For 9 crystals that contain indium, the Fermi velocities were calculated with PBEsol, using GPAW. The table collects the results. The geometries are those obtained by relaxing each crystal with r2SCAN. The mean atomic mass in the table follows from the formula alone and needs no calculation.

| crystal | structure | mean atomic mass (u) | mean Fermi velocity (×10⁵ m/s) |
|---|---|---|---|
| InPt3 | Cu3Au type | 175.0 | 3.86 |
| InBSbAs | Pmm2 | 80.6 | 6.96 |
| GaInP2 | R-3m | 61.6 | 7.07 |
| In2TeS | R-3m | 97.3 | 7.19 |
| InBSbP | P3m1 | 69.6 | 7.22 |
| GaInAs2 | R-3m | 83.6 | 7.96 |
| GaInSb2 | R-3m | 107.0 | 8.98 |
| In2BiAs | P-4m2 | 128.4 | 9.57 |
| In2PTe | R-3m | 97.1 | 11.25 |

Knowing the mean atomic mass of a crystal here says little about its Fermi velocity. In2PTe has the highest Fermi velocity in the table, 11.25 ×10⁵ m/s, and InPt3 has the lowest, at 3.86 ×10⁵ m/s.